Results: Fermi velocity and density of states near the Fermi level of crystals of space group P6/mmm

The table below lists the Fermi velocity and density of states near the Fermi level of 13 crystals of space group P6/mmm, as calculated with r2SCAN in VASP. The crystal structures used here had previously been relaxed with PBEsol. The mean atomic mass listed for each crystal is fixed by its formula rather than computed.

\begin{tabular}{lrrr}
\hline
crystal & mean Fermi velocity (×10⁵ m/s) & DOS within 0.2 eV of the Fermi level (states/eV per atom) & mean atomic mass (u) \\
\hline
NbAl2 & 4.38 & 0.6 & 48.96 \\
YGa2 & 6.90 & 0.4 & 76.12 \\
BaSi2 & 5.85 & 0.6 & 64.50 \\
ScB2 & 6.40 & 0.3 & 22.19 \\
FeB2 & 3.37 & 0.6 & 25.82 \\
MnB2 & 4.65 & 0.3 & 25.52 \\
Si2Sn & 11.70 & 0.5 & 58.29 \\
LaCu2 & 5.70 & 0.6 & 88.67 \\
Ni & 2.02 & 1.4 & 58.69 \\
SrAl2 & 6.85 & 0.5 & 47.19 \\
LaHg2 & 5.78 & 0.7 & 180.03 \\
Ti & 2.38 & 0.8 & 47.87 \\
YB2 & 6.63 & 0.3 & 36.84 \\
\hline
\end{tabular}

An inverse relation between Fermi velocity and density of states near the Fermi level is observed: a higher Fermi velocity mostly goes with a lower density of states near the Fermi level. This does not hold for Si2Sn compared with ScB2. With a higher Fermi velocity, 11.70 ×10⁵ m/s versus 6.40 ×10⁵ m/s, Si2Sn nonetheless has a higher density of states near the Fermi level, 0.5 states/eV per atom versus 0.3 states/eV per atom.